For 8 crystals that contain oxygen I computed the elastic constant C44 and band gap with PBE. The calculations were carried out in the unnamed plane-wave code, and the table summarizes the results.

| crystal | structure | C44 (GPa) | band gap (eV) |
|---|---|---|---|
| LaAlO3 | cubic perovskite | 151 | 3.50 |
| KScTi2O6 | Fm-3m | 86 | 1.15 |
| CdO | rock salt | 47 | 0.00 |
| In2CO | P3m1 | 38 | 0.00 |
| TiAu2MoO6 | P4/mmm | 28 | 0.00 |
| NaNbO3 | R-3 | 25 | 4.09 |
| InCuO2 | P6_3/mmc | 19 | 0.23 |
| TlSbO3 | R-3 | 2 | 2.55 |

The elastic constants C44 and band gaps in the table do not vary together in any evident manner.